# Calculated density and volume per atom for crystals that contain aluminium

Using VASP at the PBE level, we computed the density and volume per atom of 8 crystals that contain aluminium. The table collects these results. Unlike the other values, the mean atomic mass needs no calculation beyond the formula.

```
crystal,structure,mean atomic mass (u),density (g/cm³),volume per atom (Å³)
AlRu2,I4_1/amd,76,8.368,15.15
V3Al13,P1,31,3.352,15.59
NbAl2B3,P6/mmm,30,3.408,14.56
TiAl,zinc blende,37,2.272,27.35
Al5H,P6/mmm,23,2.043,18.41
AlRu,Cmmm,64,6.768,15.71
AlRh2,P6/mmm,78,8.808,14.63
Al3B2As,I4/mmm,30,3.153,15.58
```

Crystals with a higher density mostly have a smaller volume per atom, although this is a tendency rather than a strict rule. A counterexample is found in AlRu2 and NbAl2B3: 8.368 g/cm³ against 3.408 g/cm³ in density, so AlRu2 has the higher density, but 15.15 Å³ against 14.56 Å³ in volume per atom, so its volume per atom is larger. Although the atoms of AlRu2 take up more room than those of NbAl2B3, AlRu2 is denser. This is entirely due to the mean atomic mass, which is 76 u for AlRu2 and 30 u for NbAl2B3. Density is mean atomic mass over volume per atom, so the heavier atoms more than make up for the extra volume. The volume per atom ranges from 14.56 Å³ for NbAl2B3 to 27.35 Å³ for TiAl. As a rule, PBE gives slightly larger volumes than measurements, and therefore slightly low densities.